MACE-MPA-0 calculations in MACE gave the Debye temperature, elastic constant C44 and elastic constant C13 listed here for 10 crystals of three elements.

| crystal | elastic Debye temperature (K) | C44 (GPa) | C13 (GPa) |
|---|---|---|---|
| LaTlS2 (R-3m) | 201 | 18.02 | 26 |
| CoPdSn4 (P4/mmm) | 222 | 21.73 | 54 |
| In5SbP4 (I-4) | 251 | 34.72 | 51 |
| Pb6SeS5 (P-3m1) | 199 | 35.50 | 38 |
| Al3NiCu2 (P-3m1) | 388 | 38.48 | 85 |
| ScSbO4 (I4_1/amd) | 459 | 44.50 | 107 |
| YGa2N3 (P-3m1) | 366 | 53.86 | 92 |
| HfMoN2 (P-3m1) | 479 | 126.86 | 211 |
| ErNbO2 (R-3m) | 478 | 131.34 | 212 |
| TiNb2N3 (P-3m1) | 600 | 172.83 | 258 |

Broadly, Debye temperature and elastic constant C13 rise together, so a higher Debye temperature usually means a higher elastic constant C13. Compare LaTlS2 and Pb6SeS5: the Debye temperature is 201 K against 199 K, so higher for LaTlS2, but the elastic constant C13 of LaTlS2, 26 GPa, is lower than the 38 GPa of Pb6SeS5. Of all entries, TiNb2N3 has the highest elastic constant C13, at 258 GPa, while LaTlS2 has the lowest, at 26 GPa.